Formation energy, volume per atom and density computed for crystals that contain germanium

For 8 crystals that contain germanium, the table reports formation energy, volume per atom and density as obtained from calculations with PBEsol. These calculations were carried out in VASP. Unlike the other columns, the mean atomic mass comes from the formula alone.

| crystal | formation energy (eV/atom) | volume per atom (Å³) | mean atomic mass (u) | density (g/cm³) |
|---|---|---|---|---|
| NiRuGe2 (Pmc2_1) | -0.3357 | 13.813 | 76.26 | 9.17 |
| Co3PtSi3Ge (Pm) | -0.5763 | 12.582 | 66.10 | 8.72 |
| LaCoGe2 (Cmcm) | -0.7392 | 18.653 | 85.78 | 7.64 |
| CoRuSi2Ge2 (R-3m) | -0.2663 | 14.516 | 60.24 | 6.89 |
| CdGeN2 (I-42d) | -0.0953 | 13.024 | 53.26 | 6.79 |
| Ge4SnSe3S2 (R-3m) | -0.2777 | 21.363 | 71.03 | 5.52 |
| Si3Ge3SnC (P3m1) | 0.2217 | 19.796 | 54.11 | 4.54 |
| Si6GeSn4C (P-4m2) | 0.3692 | 22.524 | 60.67 | 4.47 |

At 0.3692 eV/atom, the formation energy of Si6GeSn4C is the highest in the set. At -0.7392 eV/atom, that of LaCoGe2 is the lowest. Where the density is higher, the formation energy is usually lower.

NiRuGe2 runs against this tendency when compared with LaCoGe2. Its density is higher, with 9.17 g/cm³ as opposed to 7.64 g/cm³. Its formation energy, however, is higher, with -0.3357 eV/atom as opposed to -0.7392 eV/atom. The 3 crystals that contain tin have a mean formation energy of 0.1044 eV/atom. The remaining crystals average -0.4026 eV/atom.

The calculations do not establish that all of these crystals can be made. Several exist only as theoretical structures.